# Volume per atom, density and bulk modulus of crystals that contain silicon

For 14 crystals that contain silicon, the volume per atom, density and bulk modulus were calculated with PBE. The calculations were run in the unnamed code, and the results are collected in the table below.

```
crystal             volume per atom (Å³)  density (g/cm³)  bulk modulus (GPa)
SiGe3O8 (P2/m)                      9.31             5.56               217.8
Ti3Co2NiSi3 (Amm2)                 13.05             5.72               181.8
NiPdSi2 (P2_1/m)                   13.69             6.71               158.9
ZrSiC2 (P6_3mc)                    13.49             4.41               156.6
Ni2Ru2Si2GeSn (Pm)                 14.72             8.00               156.3
SiSn3C4 (Amm2)                     14.83             6.05               139.7
Ti4SiGe (P-6m2)                    15.47             5.23               137.2
Y2Si2O7 (P2_1/c)                   13.20             3.96               131.9
Si3GeSnC3 (P3m1)                   14.34             4.51               129.1
Si2Ge (P3m1)                       21.43             3.33                78.9
Si7Sn (P-43m)                      22.11             2.96                78.5
Si5Sn (P3m1)                       22.76             3.15                73.9
Si4GeSn3 (Pm-3m)                   21.56             5.21                69.8
Si3Ge4Sn (P-43m)                   23.74             4.31                64.5
```

In general, the bulk modulus rises with the density, though not in every case. Ni2Ru2Si2GeSn and SiGe3O8 run against this tendency. Ni2Ru2Si2GeSn has the higher density (8.00 g/cm³ against 5.56 g/cm³), yet its bulk modulus is lower (156.3 GPa against 217.8 GPa). The density ranges from 2.96 g/cm³ for Si7Sn to 8.00 g/cm³ for Ni2Ru2Si2GeSn.